# Table of mean nearest-neighbour distance, melting point and Debye temperature for crystals of two elements

I used VASP with r2SCAN to calculate the mean nearest-neighbour distance, melting point and Debye temperature of 8 crystals of two elements, and the table lists the results. Melting points come from a machine-learned potential, with a correction to r2SCAN.

```
crystal     structure  mean nearest-neighbour distance (Å)  melting point (K)  elastic Debye temperature (K)
MgSe        rock salt                                2.732            1747.92                          402.8
CaPd2     cubic Laves                                2.872            1504.61                          291.2
Mg2Ge    antifluorite                                2.752            1457.37                          471.7
InPt3      Cu3Au type                                2.841            1373.41                          264.1
PbSe        rock salt                                3.089            1303.66                          205.2
InSb      zinc blende                                2.839             948.04                          203.6
HgTe      zinc blende                                2.848             805.51                          136.7
CsBr        CsCl type                                3.746             744.18                          142.0
```

The Debye temperature is highest for Mg2Ge and lowest for HgTe, with values of 471.7 K and 136.7 K. A higher Debye temperature usually goes together with a higher melting point in this table. The tendency does not hold for Mg2Ge and MgSe. The Debye temperature is 471.7 K for Mg2Ge and 402.8 K for MgSe, so it is higher for Mg2Ge, whereas the melting point of Mg2Ge (1457.37 K) is lower than that of MgSe (1747.92 K).